The following table gives calculated minimum direct gaps for 8 crystals that contain silicon. The calculations used TASK and were carried out in GPAW 26.7.0. The structures used here were first relaxed with PBEsol. The tabulated values were then calculated on those fixed structures. Note for newcomers: the mean atomic mass column comes from the chemical formula, not from the calculations.

| crystal | minimum direct gap (eV) | mean atomic mass (u) |
|---|---|---|
| SiO2 (I4_1/amd) | 9.34 | 20.03 |
| Si3N4 (I-43d) | 5.88 | 20.04 |
| SiC (P6_3/mmc) | 3.06 | 20.05 |
| SiC (zinc blende) | 5.55 | 20.05 |
| Si4GeC5 (I-4m2) | 2.25 | 24.50 |
| Fe2Si3 (P-4c2) | 0.41 | 39.19 |
| HfSi2SnO8 (I-4m2) | 4.60 | 40.11 |
| Si2Ge3Sn (Imm2) | 1.21 | 65.46 |

- Sorting by mean atomic mass and by minimum direct gap gives broadly opposite orders, since crystals with a higher mean atomic mass tend to have a smaller minimum direct gap.
- When HfSi2SnO8 and Si4GeC5 are compared, the tendency is reversed: HfSi2SnO8 has the higher mean atomic mass, 40.11 u against 24.50 u, yet its minimum direct gap is larger, 4.60 eV against 2.25 eV.
- The minimum direct gap spans a range from 0.41 eV for Fe2Si3 up to 9.34 eV for SiO2.